Table of density and volume per atom for crystals of space group Cmmm that contain bromine

We calculated the density and volume per atom of 9 crystals of space group Cmmm that contain bromine with PBE, using VASP 6.6.1. The results are listed below. The mean atomic mass was obtained from the formula and is not an output of the runs.

| crystal | density (g/cm³) | volume per atom (Å³) | mean atomic mass (u) |
|---|---|---|---|
| KBe2Br | 1.70 | 33.5 | 34.3 |
| CaAlBrCl3 | 1.37 | 51.2 | 42.2 |
| K4Br3 | 1.63 | 57.7 | 56.6 |
| K4TeBr2 | 2.31 | 45.6 | 63.4 |
| Br | 3.36 | 39.5 | 79.9 |
| HfBr | 9.54 | 22.5 | 129.2 |
| Hf3Br2 | 7.72 | 29.9 | 139.1 |
| Dy3Br | 7.94 | 29.7 | 141.9 |
| Hf4Br | 11.35 | 23.2 | 158.8 |

Crystals with a larger volume per atom mostly have a lower density. K4Br3 and CaAlBrCl3 go against this tendency. K4Br3 has the larger volume per atom (57.7 Å³ against 51.2 Å³), yet its density is higher: 1.63 g/cm³ against 1.37 g/cm³. The higher density of K4Br3 compared with CaAlBrCl3 comes from its heavier atoms. The mean atomic mass is 56.6 u for K4Br3 and 42.2 u for CaAlBrCl3, and this outweighs the larger volume per atom of K4Br3.